Crystals that contain boron, calculated minimum direct gap and effective hole mass

The table lists 9 crystals that contain boron with their minimum direct gap and effective hole mass, calculated with SCAN in VASP 6.6.1.

```
crystal,minimum direct gap (eV),hole mass (mₑ)
ScGaB2N4 (P-42m),2.972,1.2
AlB3N4 (P-4m2),4.011,0.8
Al2BN3 (P3m1),5.022,0.8
GaBN2 (R3m),3.709,0.6
BP (wurtzite),3.075,0.4
InB2PN2 (P3m1),0.631,0.3
B5As2P3 (R3m),2.956,0.3
B5SbAs2P2 (Imm2),0.623,0.3
Ga2BP3 (P3m1),1.218,0.2
```

The effective hole mass of ScGaB2N4, 1.2 mₑ, is the largest effective hole mass in the table. At the other end stands Ga2BP3 with 0.2 mₑ. Crystals with a larger minimum direct gap mostly have a larger effective hole mass as well. An exception is GaBN2: its minimum direct gap is larger than that of ScGaB2N4 (3.709 eV against 2.972 eV), yet its effective hole mass is smaller (0.6 mₑ against 1.2 mₑ). The 5 crystals that contain phosphorus have a mean effective hole mass of 0.3 mₑ, the others one of 0.8 mₑ.